The bulk modulus, Debye temperature, density of states near the Fermi level and Poisson's ratio given here for 14 crystals of three elements are results of PBEsol calculations run in CP2K.

```
crystal          structure  bulk modulus (GPa)  elastic Debye temperature (K)  DOS within 0.2 eV of the Fermi level (states/eV per atom)  Poisson's ratio
V2FeMo             Heusler                 253                          536.6                                                       0.56            0.299
HfZn2Ga             P4/mmm                 117                          355.4                                                       0.27            0.242
SrNbO3    cubic perovskite                 187                          546.7                                                       0.23            0.299
Li2TiAl            Heusler                  59                          579.4                                                       0.57            0.186
AlRu2Mo            Heusler                 266                          436.4                                                       0.91            0.340
Al2RhRu             P4/mmm                 212                          542.9                                                       0.42            0.259
AlAgTe2               P3m1                  56                          179.7                                                       0.22            0.373
Sc2Pd2Pb            P4/mbm                 103                          253.5                                                       0.54            0.342
ScAlSb2             P4/mmm                  66                          243.6                                                       0.43            0.338
NiRuSi4             P4/mmm                 167                          412.0                                                       0.36            0.371
TiWC2                 Pmm2                 295                          563.7                                                       0.84            0.295
Zr3VC4               Pm-3m                 250                          748.8                                                       0.34            0.215
Ca3ZnO               Pm-3m                  49                          379.3                                                       0.61            0.234
LiPd2Si            Heusler                 159                          339.3                                                       0.43            0.371
```

Of all entries, AlAgTe2 has the highest Poisson's ratio (0.373) and Li2TiAl the lowest Poisson's ratio (0.186). The Poisson's ratio tends to fall as the Debye temperature rises across the table. SrNbO3 and Ca3ZnO are one exception to this tendency: SrNbO3 has the higher Debye temperature (546.7 K against 379.3 K), yet its Poisson's ratio is higher (0.299 against 0.234).